# The refractive index and band gap of crystals of space group C2/m, as calculated

Below, the refractive index and band gap are listed for 10 crystals of space group C2/m. These values were obtained from calculations with r2SCAN+D3(BJ) in the unnamed plane-wave code. The calculations were done on structures that had previously been relaxed with r2SCAN. Unlike the other columns, the mean atomic mass follows from the formula and not from the calculations.

```
crystal    long-wavelength refractive index  band gap (eV)  mean atomic mass (u)
Y2ScAu3O6                              2.36            2.8                    76
Ba2LaTaO6                              2.08            4.1                    69
LaCS                                   2.42            2.0                    61
LaCO                                   2.08            3.4                    56
Ca2LaTaO6                              2.03            3.9                    50
LaMg2TaO6                              1.97            3.7                    46
Y2ScCu3O6                              2.22            2.7                    42
Nb2O5                                  2.17            2.7                    38
Na3Y2ScO6                              1.85            4.9                    32
TiO2                                   2.35            3.2                    27
```

The largest band gap in the table is found for Na3Y2ScO6 (4.9 eV), and the smallest for LaCS (2.0 eV). A tendency can be seen for the refractive index to be lower where the band gap is larger. An exception is seen with Ba2LaTaO6 and LaMg2TaO6: Ba2LaTaO6 has the larger band gap (4.1 eV against 3.7 eV), yet its refractive index (2.08) is higher than that of LaMg2TaO6 (1.97). The mean band gap is 3.9 eV among the 3 crystals that contain tantalum and 3.1 eV among the others.